Each row gives one of 10 films that contain boron. The columns hold the mean nearest-neighbour distance and minimum direct gap, as calculated with PBE in Quantum ESPRESSO 7.5.

```json
[
  {"crystal": "AlGa2B2P5(11-20)", "crystal structure": "R3m", "film": "3.6 Å", "mean nearest-neighbour distance (Å)": 2.081, "minimum direct gap (eV)": 1.47},
  {"crystal": "AlBN2(11-20)", "crystal structure": "P3m1", "film": "4.3 Å", "mean nearest-neighbour distance (Å)": 1.578, "minimum direct gap (eV)": 1.97},
  {"crystal": "Sr2MgB2O6(100)", "crystal structure": "C2/m", "film": "8.0 Å", "mean nearest-neighbour distance (Å)": 1.665, "minimum direct gap (eV)": 3.17},
  {"crystal": "BN(110)", "crystal structure": "zinc blende", "film": "12.8 Å", "mean nearest-neighbour distance (Å)": 1.537, "minimum direct gap (eV)": 3.02},
  {"crystal": "BP(10-10)", "crystal structure": "wurtzite", "film": "11.1 Å", "mean nearest-neighbour distance (Å)": 1.921, "minimum direct gap (eV)": 1.52},
  {"crystal": "LiGeBO4(100)", "crystal structure": "I-4", "film": "4.6 Å", "mean nearest-neighbour distance (Å)": 1.540, "minimum direct gap (eV)": 3.79},
  {"crystal": "AlB3N4(11-20)", "crystal structure": "P3m1", "film": "5.4 Å", "mean nearest-neighbour distance (Å)": 1.474, "minimum direct gap (eV)": 2.59},
  {"crystal": "In2B2SbP3(11-20)", "crystal structure": "–", "film": "7 Å, Sb at the surface", "mean nearest-neighbour distance (Å)": 2.158, "minimum direct gap (eV)": 0.65},
  {"crystal": "LiBC5(010)", "crystal structure": "Amm2", "film": "7.6 Å", "mean nearest-neighbour distance (Å)": 1.498, "minimum direct gap (eV)": 1.60},
  {"crystal": "AlBAs2(11-20)", "crystal structure": "R3m", "film": "7.4 Å", "mean nearest-neighbour distance (Å)": 2.166, "minimum direct gap (eV)": 1.01}
]
```

Sorting by mean nearest-neighbour distance roughly sorts by minimum direct gap in the opposite direction. The match is not exact. Compare Sr2MgB2O6(100) with LiBC5(010). The mean nearest-neighbour distance of Sr2MgB2O6(100) is larger, at 1.665 Å versus 1.498 Å. Its minimum direct gap, at 3.17 eV versus 1.60 eV, is larger all the same. The largest mean nearest-neighbour distance here is 2.166 Å, for AlBAs2(11-20). The smallest is 1.474 Å, for AlB3N4(11-20).